**Point defects in crystals that contain aluminium compared by maximum shift of a host atom and outward shift of the neighbours**

The table lists the maximum shift of a host atom and outward shift of the neighbours of 7 point defects in crystals that contain aluminium, all calculated with MACE-MPA-0 in MACE.

```
crystal       crystal structure                                                                                              defect  max. shift of a host atom (Å)  mean outward shift of neighbours (Å)
Al2In2AsP3                   Cm  P-on-Al antisite (next to 2 As and 2 P), +0.5% biaxial strain in the (001) plane, cell of 32 atoms                           0.11                                 −0.08
AlInAs2                     R3m                                                                        In vacancy, cell of 27 atoms                           0.41                                 −0.35
Sc3AlIn2N6                   Cm                                           N vacancy (next to 2 Al, 1 In and 3 Sc), cell of 35 atoms                           0.67                                  0.03
AlAs                zinc blende                                                                 As-on-Al antisite, cell of 32 atoms                           0.06                                  0.06
Zn2Al5                     C2/m                                               Al vacancy (next to 10 Al and 2 Zn), cell of 34 atoms                           0.07                                 −0.05
Al5Ga3Te4Se4                  –                                  Al-on-Ga antisite (next to 1 Al and 3 Se), sheet, cell of 32 atoms                           0.07                                 −0.02
NaAlO2                     R-3m                       Na-on-Al antisite, +1.2% biaxial strain in the (0001) plane, cell of 28 atoms                           0.24                                  0.23
```

The largest outward shift of the neighbours belongs to the Na-on-Al antisite in NaAlO2, at 0.23 Å, and the smallest outward shift of the neighbours to the In vacancy in AlInAs2, at −0.35 Å. Knowing the outward shift of the neighbours here tells you little about the maximum shift of a host atom. Averaged over the 3 crystals that contain indium, the outward shift of the neighbours is −0.13 Å, against 0.06 Å for the rest.